## Surface energy, electron affinity, mean nearest-neighbour distance and band gap of films with (010) faces

Below are surface energy, electron affinity, mean nearest-neighbour distance and band gap for 15 films with (010) faces. These are calculated values, obtained with r2SCAN in VASP.

```
crystal             crystal structure    film  surface energy (J/m²)  electron affinity (eV)  mean nearest-neighbour distance (Å)  band gap (eV)
Au2O3(010)                       Fdd2  12.8 Å                  1.417                   6.281                               1.9775           0.43
HfTiS4(010)                      Cmmm  16.8 Å                  0.269                   6.081                               2.3793           0.37
Si2SnN4(010)                   P2_1/m   4.6 Å                  2.370                   5.631                               1.7265           0.25
Al4CO4(010)                    Cmc2_1   8.6 Å                  2.746                   4.855                               1.7558           0.86
Ga4Sb3As(010)                      Cm   6.4 Å                  0.595                   4.626                               2.5504           0.28
ZnHg2Te3(010)                    Imm2  20.6 Å                  0.159                   4.493                               2.7067           0.67
NaMoO3F(010)                   P2_1/m   3.7 Å                  0.359                   4.206                               1.8659           4.17
Al3GaIn2As3P3(010)                 Cm  18.2 Å                  0.816                   4.035                               2.4058           1.45
Mg2TaN3(010)                     C2/m   9.2 Å                  3.276                   3.847                               2.0446           0.82
Al4GaAs5(010)                      Cm   4.0 Å                  0.667                   3.618                               2.3843           2.24
AlIn2AsP2(010)                     Cm   4.1 Å                  0.607                   3.525                               2.3869           2.20
ZrHfO4(010)                        Pc  10.1 Å                  2.021                   3.429                               2.0564           3.92
Sc4InN5(010)                     Immm   6.8 Å                  1.260                   2.820                               2.2212           1.10
CaCl2(010)                       Pnnm   6.5 Å                  0.314                   2.042                               2.6712           6.04
Li5AlO4(010)                     Pmmn   9.6 Å                  1.148                   1.361                               1.8213           3.68
```

CaCl2(010) and Si2SnN4(010) mark the two ends of the band gap range. The value is 6.04 eV for CaCl2(010) and 0.25 eV for Si2SnN4(010). Crystals with a larger band gap mostly have a smaller electron affinity. NaMoO3F(010) and Sc4InN5(010) go against this tendency. NaMoO3F(010) has the larger band gap of the two (4.17 eV against 1.10 eV). Yet its electron affinity is larger: 4.206 eV against 2.820 eV.